The table summarizes the density of states near the Fermi level and formation energy computed for 18 crystals that contain niobium, using the r2SCAN method as implemented in GPAW. The values of the mean atomic mass are derived from the composition alone and are not results of the calculations.

```
crystal      structure  DOS within 0.2 eV of the Fermi level (states/eV per atom)  formation energy (eV/atom)  mean atomic mass (u)
NbVO4            I-4m2                                                        0.3                      -2.760                  34.6
KScNb2O6          Amm2                                                        0.3                      -2.793                  36.6
NbVN2            P-6m2                                                        0.1                      -1.262                  43.0
BaSrTiNbO6       F-43m                                                        0.2                      -3.271                  46.2
NbMoN2            P3m1                                                        0.3                      -0.861                  54.2
Zr3HfNbN5         Imm2                                                        0.4                      -1.777                  61.5
BaSrNbPbO6        Pmmm                                                        0.1                      -2.573                  62.1
Nb3Co3Si2Ge        P-6                                                        0.6                      -0.527                  64.9
ZrHfNbN3          P3m1                                                        0.3                      -1.664                  67.4
HfNbC2           P-6m2                                                        0.5                      -0.752                  73.9
Ta3NbC5             Cm                                                        0.3                      -0.254                  77.3
NbWAs2P2            Cm                                                        0.4                      -0.433                  81.4
HfNbWC3           P3m1                                                        0.3                      -0.578                  81.9
TaNbSi            Ima2                                                        0.6                      -0.622                 100.6
NbPtMo2       P4_2/mmc                                                        1.2                      -0.205                 120.0
Ta2NbRu4W         P4mm                                                        0.9                      -0.176                 130.4
TaNbW             Amm2                                                        0.9                      -0.041                 152.6
TiNbIr6          P-6m2                                                        0.5                      -0.700                 161.8
```

A broad positive correlation between mean atomic mass and formation energy is observed, with a higher mean atomic mass mostly going together with a higher formation energy. One counterexample is found in TiNbIr6, whose mean atomic mass is higher than that of Ta3NbC5 (161.8 u against 77.3 u) while its formation energy is lower (-0.700 eV/atom against -0.254 eV/atom). The highest formation energy is found for TaNbW (-0.041 eV/atom), the lowest for BaSrTiNbO6 (-3.271 eV/atom).